**Band gaps of crystals that contain indium**

What follows are calculated band gaps for 6 crystals that contain indium. I did the calculations in GPAW at the SCAN level. I should mention that the geometries were relaxed beforehand with PBEsol. The column with the mean atomic mass is taken from the formula, not from the calculations.

\begin{tabular}{lrrr}
\hline
crystal & structure & mean atomic mass (u) & band gap (eV) \\
\hline
MgInAg2 & Heusler & 89 & 0.000 \\
Sc3InC & Pm-3m & 52 & 0.000 \\
InB3P4 & I-42m & 34 & 0.835 \\
YScIn2N4 & Pmm2 & 52 & 1.861 \\
ScInN2 & R-3m & 47 & 2.348 \\
AlInF6 & R-3 & 32 & 6.119 \\
\hline
\end{tabular}

There is a loose tendency for crystals with a higher mean atomic mass to have a smaller band gap. One case that goes against this is YScIn2N4 and InB3P4: YScIn2N4 has the higher mean atomic mass of the two (52 u against 34 u), yet its band gap of 1.861 eV is larger than the 0.835 eV of InB3P4.